Calculated density of states near the Fermi level and mean nearest-neighbour distance for crystals that contain tungsten

This table gives the density of states near the Fermi level and mean nearest-neighbour distance of 10 crystals that contain tungsten. The values are results of calculations with PBE in VASP.

| crystal | structure | DOS within 0.2 eV of the Fermi level (states/eV per atom) | mean nearest-neighbour distance (Å) |
|---|---|---|---|
| Ru2W | cubic Laves | 1.3 | 2.6587 |
| VW | Cmmm | 0.9 | 2.6498 |
| Na2ZrWS4 | P-6m2 | 0.7 | 2.5950 |
| TaNb2WGe4 | R3m | 0.6 | 2.5869 |
| VWAs2 | P-3m1 | 0.6 | 2.5166 |
| HfWSe5 | I4mm | 0.6 | 2.4205 |
| NbW3C4 | P4/mmm | 0.5 | 2.1897 |
| Ta2CrWN2 | P4mm | 0.3 | 2.1454 |
| TaWCO | P3m1 | 0.8 | 2.0490 |
| WSiO4 | I-4m2 | 0.5 | 1.8308 |

At the top of the range lies Ru2W, with a density of states near the Fermi level of 1.3 states/eV per atom. At the bottom lies Ta2CrWN2, with 0.3 states/eV per atom. On the whole, the mean nearest-neighbour distance is larger where the density of states near the Fermi level is higher. This is a tendency, not a law. Compare TaWCO and TaNb2WGe4. The density of states near the Fermi level of TaWCO is higher, at 0.8 states/eV per atom against 0.6 states/eV per atom. Yet its mean nearest-neighbour distance is smaller: 2.0490 Å against 2.5869 Å.